Computed band gap and effective electron mass for a set of crystals of space group P4/mmm

For each of 8 crystals of space group P4/mmm, the table gives the band gap and effective electron mass as calculated with PBE in CP2K 2026.2. All calculations use structures previously relaxed with LDA.

```
crystal,band gap (eV),electron mass (mₑ)
KLaTi2O6,1.9,0.570
Li2TaNbO6,1.6,0.399
Sr2NbAlO6,0.5,0.402
BaSrTi2O6,1.8,0.539
Ba3ZrHf2O9,3.5,0.497
BaSrZr2O6,3.3,0.457
LuAl2BiO6,2.4,0.329
ZrSnPb2O6,2.4,0.268
```

No clear relation between effective electron mass and band gap appears in this table. The effective electron mass ranges from 0.268 mₑ for ZrSnPb2O6 to 0.570 mₑ for KLaTi2O6.